Below are 14 crystals with the fluorite structure. Their Poisson's ratio, maximum zone-centre phonon frequency without LO shift and elastic constant C12 were calculated with r2SCAN. The program was VASP 6.6.1.

```
crystal,Poisson's ratio,"max. phonon at Γ, no LO shift (cm⁻¹)",C12 (GPa)
NiCu2,0.487,265.4,132
IrSi2,0.438,313.6,189
PtSn2,0.376,142.4,84
CoGe2,0.368,224.5,115
SnO2,0.365,542.3,62
NiGe2,0.365,203.9,101
PbF2,0.357,249.5,61
TiO2,0.344,592.3,86
NiSi2,0.338,333.0,141
CaF2,0.288,327.1,51
LaH2,0.259,962.5,50
YH2,0.227,1133.1,60
LuH2,0.204,1215.1,62
ScH2,0.202,1225.7,61
```

The Poisson's ratio and the maximum zone-centre phonon frequency without LO shift tend to move in opposite directions. There may be exceptions. Not every pair follows the trend. For IrSi2, the Poisson's ratio is 0.438 and the maximum zone-centre phonon frequency without LO shift is 313.6 cm⁻¹. For NiGe2, they are 0.365 and 203.9 cm⁻¹. So IrSi2 has the higher Poisson's ratio but the higher maximum zone-centre phonon frequency without LO shift. Split the table into two groups. The 4 crystals that contain hydrogen have a mean Poisson's ratio of 0.223. The rest have a mean of 0.373. In ScH2 0.202, YH2 0.227, LaH2 0.259, one element moves down its group. The Poisson's ratio increases every time. No crystal in the table has a Poisson's ratio above that of NiCu2, which is 0.487. No crystal has one below that of ScH2, which is 0.202.